# Calculated longitudinal speed of sound and transverse speed of sound of crystals of space group Imm2

Calculations with r2SCAN, run in the unnamed plane-wave code, provide the longitudinal speed of sound and transverse speed of sound of the 11 crystals of space group Imm2 below.

| crystal | longitudinal speed of sound (km/s) | transverse speed of sound (km/s) |
|---|---|---|
| TaVN2 | 7.885 | 4.80 |
| CuSi2P3 | 7.596 | 4.39 |
| YSc2In2N5 | 7.388 | 4.30 |
| SiGe | 6.566 | 4.02 |
| LuYAl2O6 | 7.194 | 4.00 |
| Mg3SeS2 | 5.748 | 2.82 |
| Zn3SeS2 | 5.103 | 2.72 |
| AlIn2Sb3 | 3.962 | 2.22 |
| TaNbBi2 | 3.769 | 1.85 |
| Hg3SeS2 | 3.127 | 1.36 |
| ScAu7Pt | 3.206 | 1.01 |

A higher longitudinal speed of sound generally goes along with a higher transverse speed of sound in this table, although the trend is not strict. Against the trend, the transverse speed of sound of LuYAl2O6 is lower than that of SiGe, 4.00 km/s against 4.02 km/s, although its longitudinal speed of sound is higher, 7.194 km/s against 6.566 km/s.